The following table reports calculated band gap, formation energy and lattice parameter a for 7 crystals of space group P-43m that contain sulfur, obtained with LDA in CP2K 2026.2.

```
crystal,band gap (eV),formation energy (eV/atom),a (Å)
Mg3ZnS4,2.72,-1.2929,5.5570
K7NaS4,2.32,-1.1750,7.1193
K5Na3S4,2.33,-1.1384,6.9463
K3Na5S4,2.37,-1.1254,6.7416
Cu3AsS4,0.00,-0.3468,5.1936
Hg4TeS3,0.00,-0.2202,5.9922
Hg4Te3S,0.00,-0.1557,6.3144
```

For the majority of entries, a crystal whose band gap is larger than that of another has a lower formation energy. This trend is not without exceptions. K3Na5S4 has a larger band gap than K7NaS4 (2.37 eV against 2.32 eV), yet its formation energy is higher (−1.1254 eV/atom against −1.1750 eV/atom). Among the crystals considered, Hg4Te3S has the highest formation energy (−0.1557 eV/atom), whereas Mg3ZnS4 has the lowest formation energy (−1.2929 eV/atom).